### Point defects in crystals that contain gallium and their defect formation energy and maximum gap near the Fermi level

What we had here were 17 point defects in crystals that contain gallium, and for each of them we calculated the defect formation energy and maximum gap near the Fermi level with PBE, using Quantum ESPRESSO.

```
crystal     crystal structure                                                                              defect  defect formation energy (eV)  max. gap near the Fermi level (eV)
ZnGaTlO4                  R3m                                                 Ga-on-Tl antisite, cell of 28 atoms                        -2.530                               0.400
ScAlGaN3                 P3m1                                                 Ga-on-Sc antisite, cell of 24 atoms                         3.729                               1.159
AlGaIn2O6               P-6m2                                          O vacancy (next to 3 Al), cell of 29 atoms                         5.911                               0.807
AlGaS3                   C2/m                                                   Al interstitial, cell of 31 atoms                         1.370                               0.848
Ga3InN4                    Pm                                           N vacancy (site 3 of 4), cell of 31 atoms                         2.617                               1.854
Al5GaN6                    Cm                                   Ga-on-Al antisite (site 3 of 5), cell of 36 atoms                         1.894                               3.447
Ga3InO6                    Cm                                           O vacancy (site 4 of 6), cell of 29 atoms                         4.056                               0.779
GaAlN2                   P3m1                                          N vacancy (next to 4 Ga), cell of 31 atoms                         3.275                               1.797
Ga2CdS4                   I-4                                                        Cd vacancy, cell of 34 atoms                         3.925                               1.894
GaInO3                    R3c                                                        Ga vacancy, cell of 39 atoms                         8.377                               1.498
Sc4GaInN6                C2/m                                          Sc vacancy (site 1 of 2), cell of 23 atoms                         8.649                               1.391
AlGaIn2N4                  Pm                                   Al-on-In antisite (site 2 of 2), cell of 32 atoms                        -3.032                               0.907
MgGa2O4                spinel                                                        Ga vacancy, cell of 27 atoms                         8.850                               2.531
Al3Ga2InN6               P3m1                                   In-on-Al antisite (site 2 of 3), cell of 36 atoms                         3.017                               1.031
Sc6GaIn2N9              P-31m                                           N vacancy (site 1 of 3), cell of 35 atoms                         2.060                               0.672
AlGa3O6                    R3                                   Al-on-Ga antisite (site 1 of 3), cell of 40 atoms                        -2.821                               3.110
Al2GaN3                  P3m1  N vacancy (next to 4 Al), +2% biaxial strain in the (0001) plane, cell of 23 atoms                         5.252                               1.747
```

We looked for a link between maximum gap near the Fermi level and defect formation energy and, for these crystals, did not find a clear one. We grouped together the 8 crystals that contain indium. Their maximum gap near the Fermi level averaged 1.117 eV, while the other crystals averaged 1.881 eV. Looking down the maximum gap near the Fermi level column, the Ga-on-Al antisite in Al5GaN6 came out on top with 3.447 eV, while the Ga-on-Tl antisite in ZnGaTlO4 was at the other end with 0.400 eV.